We calculate the mean nearest-neighbour distance and effective hole mass of 11 crystals that contain oxygen with PBEsol, using VASP 6.6.1, and collect the results in the table below.

| crystal | mean nearest-neighbour distance (Å) | hole mass (mₑ) |
|---|---|---|
| NaAlO2 (P4_12_12) | 1.896 | 2.422 |
| CaTi2SnO6 (Pmm2) | 1.943 | 1.171 |
| Sr3NbGaO7 (I4mm) | 2.086 | 1.299 |
| Ca12BiSb3P2O3 (Fmm2) | 2.599 | 0.279 |
| LaNbO4 (Cmmm) | 2.044 | 1.308 |
| TiSn3O6 (P4/mmm) | 2.120 | 0.374 |
| Zr6SnPbO8F12 (F-43m) | 2.176 | 0.858 |
| LiTa2AuO6 (R3) | 1.993 | 1.358 |
| Mg2ZrTiO6 (R3) | 1.987 | 2.622 |
| SiO2 (Ama2) | 1.619 | 4.105 |
| LaHfNO2 (Pmma) | 2.136 | 0.580 |

In most cases, the crystal with the larger mean nearest-neighbour distance has the smaller effective hole mass. Compared with CaTi2SnO6, LaNbO4 has a larger mean nearest-neighbour distance (2.044 Å against 1.943 Å) but a larger effective hole mass (1.308 mₑ against 1.171 mₑ), contrary to the trend. The largest mean nearest-neighbour distance belongs to Ca12BiSb3P2O3, with 2.599 Å. At the other end, the mean nearest-neighbour distance of SiO2 is smallest, with 1.619 Å.